Computed values for crystals of space group P-3m1 that contain bromine: minimum optical phonon frequency, maximum zone-centre phonon frequency without LO shift and lattice parameter a

The table below covers 9 crystals of space group P-3m1 that contain bromine. For each one it gives the minimum optical phonon frequency, maximum zone-centre phonon frequency without LO shift and lattice parameter a as I computed them with PBEsol in GPAW.

| crystal | min. optical phonon at Γ (cm⁻¹) | max. phonon at Γ, no LO shift (cm⁻¹) | a (Å) |
|---|---|---|---|
| KAgBr2 | 63.5 | 148 | 4.24 |
| RbAgBr2 | 54.7 | 120 | 4.30 |
| K2AgBr3 | 49.4 | 163 | 4.40 |
| Li2CuBr3 | 40.4 | 356 | 3.82 |
| KTlBr2 | 39.4 | 127 | 4.53 |
| KInBr2 | 38.8 | 130 | 4.51 |
| Cs2NaBr3 | 38.7 | 146 | 4.73 |
| Na2CuBr3 | 34.7 | 212 | 4.01 |
| CuAg2Br3 | 19.6 | 146 | 3.87 |

KAgBr2 has the highest minimum optical phonon frequency in the table at 63.5 cm⁻¹, and CuAg2Br3 has the lowest minimum optical phonon frequency at 19.6 cm⁻¹. I can't see any clear relation between the maximum zone-centre phonon frequency without LO shift and the minimum optical phonon frequency in this table. The 3 crystals that contain copper have a mean minimum optical phonon frequency of 31.6 cm⁻¹, the others one of 47.4 cm⁻¹. The maximum zone-centre phonon frequency without LO shift of KAgBr2 (148 cm⁻¹) is very close to that of CuAg2Br3 (146 cm⁻¹). Their minimum optical phonon frequency is not: I get 63.5 cm⁻¹ and 19.6 cm⁻¹.